The following table gives Fermi velocity, formation energy, density of states near the Fermi level and density for 6 crystals of three elements, as calculated by VASP at the r2SCAN level.

| crystal | structure | mean Fermi velocity (×10⁵ m/s) | formation energy (eV/atom) | DOS within 0.2 eV of the Fermi level (states/eV per atom) | density (g/cm³) |
|---|---|---|---|---|---|
| TiPd2Sn | Heusler | 3.72 | -0.6141 | 0.58 | 9.50 |
| TaNbSi2 | R-3m | 5.26 | -0.1369 | 0.57 | 8.10 |
| GaAuTe2 | C2/m | 8.44 | -0.1266 | 0.47 | 8.90 |
| HgZnTe2 | P4/mmm | 7.85 | -0.1097 | 0.40 | 8.30 |
| CrMoC2 | P-3m1 | 3.01 | 0.0888 | 0.43 | 7.55 |
| AlCoCu | half-Heusler | 2.63 | 0.2765 | 1.22 | 5.84 |

Density ranges from 5.84 g/cm³ for AlCoCu to 9.50 g/cm³ for TiPd2Sn. The data show a general tendency for formation energy to fall as density rises. GaAuTe2 departs from the tendency relative to TaNbSi2: density 8.90 g/cm³ against 8.10 g/cm³, formation energy -0.1266 eV/atom against -0.1369 eV/atom. Its formation energy is thus higher although its density is higher.